**A table of band gaps for crystals that contain sulfur**

Using GPAW with TASK, I calculated the band gaps of 12 crystals that contain sulfur, and these are the values. The crystal structures had been relaxed with PBEsol before these calculations. The mean atomic mass requires no calculation beyond the formula itself.

```json
[
  {"crystal": "MgZn2S3 (P3m1)", "mean atomic mass (u)": 41.87, "band gap (eV)": 4.088},
  {"crystal": "Al2CdS4 (I-4)", "mean atomic mass (u)": 42.09, "band gap (eV)": 4.528},
  {"crystal": "AlAgS2 (I-42d)", "mean atomic mass (u)": 49.74, "band gap (eV)": 3.535},
  {"crystal": "KLaS2 (R-3m)", "mean atomic mass (u)": 60.53, "band gap (eV)": 3.998},
  {"crystal": "ZnAg2SnS4 (Aem2)", "mean atomic mass (u)": 66.01, "band gap (eV)": 1.140},
  {"crystal": "CdS (rock salt)", "mean atomic mass (u)": 72.23, "band gap (eV)": 1.276},
  {"crystal": "CsLaS2 (R-3m)", "mean atomic mass (u)": 83.98, "band gap (eV)": 3.863},
  {"crystal": "Cd2HgS3 (I-4m2)", "mean atomic mass (u)": 86.93, "band gap (eV)": 1.782},
  {"crystal": "PdTeS (Pca2_1)", "mean atomic mass (u)": 88.69, "band gap (eV)": 0.000},
  {"crystal": "Cd2TeS (P-4m2)", "mean atomic mass (u)": 96.12, "band gap (eV)": 1.814},
  {"crystal": "In2Cu2Te3S (C2)", "mean atomic mass (u)": 96.45, "band gap (eV)": 0.809},
  {"crystal": "Pb6Te2SeS3 (P3m1)", "mean atomic mass (u)": 139.46, "band gap (eV)": 1.722}
]
```

The band gap ranges from 0.000 eV for PdTeS to 4.528 eV for Al2CdS4. Broadly, the band gap falls as the mean atomic mass rises across the table, though not in every case. Cd2TeS and ZnAg2SnS4 go against this. Cd2TeS has the higher mean atomic mass of the two (96.12 u against 66.01 u), but its band gap of 1.814 eV is larger than the 1.140 eV of ZnAg2SnS4. Pb6Te2SeS3 likewise does not follow the tendency when compared with PdTeS. Its mean atomic mass is higher (139.46 u versus 88.69 u), but its band gap is larger (1.722 eV versus 0.000 eV). Taking the 4 crystals that contain tellurium separately, I get a mean band gap of 1.086 eV. The other crystals average 3.026 eV.